To get a feel for how such data can be read, we start from a table of 6 films with (010) faces. Their density of states near the Fermi level and work function were calculated with rVV10 in VASP. It is important to know that the atomic positions and cell shapes came from an earlier relaxation with PBE.

```
crystal          crystal structure                    film  DOS within 0.2 eV of the Fermi level (states/eV per atom)  work function (eV)
Fe6CoPd(010)                     –  8 Å, Pd at the surface                                                       1.00                5.12
NiPtSi2(010)                Pmc2_1                  17.6 Å                                                       0.45                4.89
Ca2CdPd(010)                     –  8 Å, Ca at the surface                                                       0.62                3.09
Fe3Co(010)                       –  8 Å, Co at the surface                                                       0.96                5.07
NiPd2IrGe2(010)             P2_1/m                   3.8 Å                                                       0.75                4.99
ZrTiSi2(010)                P2_1/m                   7.4 Å                                                       0.62                3.93
```

Reading down the column, we find that the work function is largest for Fe6CoPd(010), at 5.12 eV, and smallest for Ca2CdPd(010), at 3.09 eV. There is a clear trend between the work function and the density of states near the Fermi level. On the whole, the crystals with a larger work function also show a higher density of states near the Fermi level. Not every pair follows the trend, however. NiPtSi2(010) has a larger work function than Ca2CdPd(010), with 4.89 eV compared with 3.09 eV, but its density of states near the Fermi level of 0.45 states/eV per atom is lower than the 0.62 states/eV per atom of Ca2CdPd(010).